### Comparing minimum optical phonon frequency and Young's modulus in crystals of space group Fmm2

We calculated the minimum optical phonon frequency and Young's modulus of 21 crystals of space group Fmm2 with MACE-MPA-0, using MACE. The results are shown in the table below.

| crystal | min. optical phonon at Γ (cm⁻¹) | Young's modulus (GPa) |
|---|---|---|
| Al3InAg2 | 50 | 36.71 |
| Al3InAu2 | 20 | 46.85 |
| AlGaIn2Sb2As2 | 57 | 58.24 |
| CdRh2Pb3 | 56 | 71.58 |
| MnFe4Co2 | 52 | 214.80 |
| TaNb7C8 | 92 | 229.39 |
| TiTaAl9Mo | 87 | 231.92 |
| TiTaAl9W | 81 | 248.08 |
| TiTaNbAl9 | 103 | 257.58 |
| Ta3Si4Ge2 | 92 | 264.37 |
| Ta10SiGe5 | 81 | 296.74 |
| Fe3NiB2 | 77 | 322.51 |
| W3SiGe5 | 88 | 323.77 |
| MnFe2CoB2 | 84 | 344.22 |
| NbVWSi6 | 134 | 356.93 |
| TaNbWSi6 | 118 | 372.05 |
| Fe3CoB2 | 116 | 374.86 |
| ZrHf6TaN8 | 106 | 379.00 |
| TiWMoSi6 | 137 | 381.34 |
| W3Si4Ge2 | 112 | 419.06 |
| W5Si9Ge | 98 | 477.50 |

There is a tendency in the table: where the minimum optical phonon frequency is higher, the Young's modulus is usually higher as well. It is a tendency, not a strict law, so some crystals may not follow it. We can see an exception when we compare TaNb7C8 with Fe3NiB2. TaNb7C8 has the higher minimum optical phonon frequency (92 cm⁻¹ against 77 cm⁻¹), and yet its Young's modulus of 229.39 GPa is lower than the 322.51 GPa of Fe3NiB2. The crystal with the highest Young's modulus is W5Si9Ge (477.50 GPa), and the one with the lowest Young's modulus is Al3InAg2 (36.71 GPa). The 3 crystals that contain indium have a mean Young's modulus of 47.27 GPa, while the rest have a mean of 309.21 GPa.